Calculated density and mean nearest-neighbour distance of crystals of space group I4_1/a

We list 18 crystals of space group I4_1/a in the table below. Each row shows the density and mean nearest-neighbour distance of one crystal. These values were computed with PBEsol in the unnamed plane-wave code.

| crystal | density (g/cm³) | mean nearest-neighbour distance (Å) |
|---|---|---|
| HfGeS4 | 5.57 | 2.319 |
| LuNbS4 | 5.16 | 2.371 |
| Mn2ZnO4 | 5.37 | 1.928 |
| CaAu2O4 | 9.21 | 2.064 |
| LaNbSe4 | 5.51 | 2.516 |
| ZnNi2O4 | 6.05 | 1.908 |
| YNbO4 | 5.61 | 1.948 |
| SrAu2O4 | 9.36 | 2.085 |
| NbO2 | 5.96 | 1.950 |
| CdNi2O4 | 6.47 | 1.907 |
| HfSiO4 | 7.75 | 1.736 |
| ZnAg2O4 | 7.16 | 2.004 |
| LuVO4 | 7.17 | 1.819 |
| CaSeO4 | 4.13 | 1.787 |
| AgIO4 | 6.05 | 1.924 |
| WPbO4 | 8.50 | 1.925 |
| LaNbO4 | 5.93 | 1.969 |
| ScNbO4 | 5.20 | 1.929 |

In this table, the density and the mean nearest-neighbour distance show no clear relation.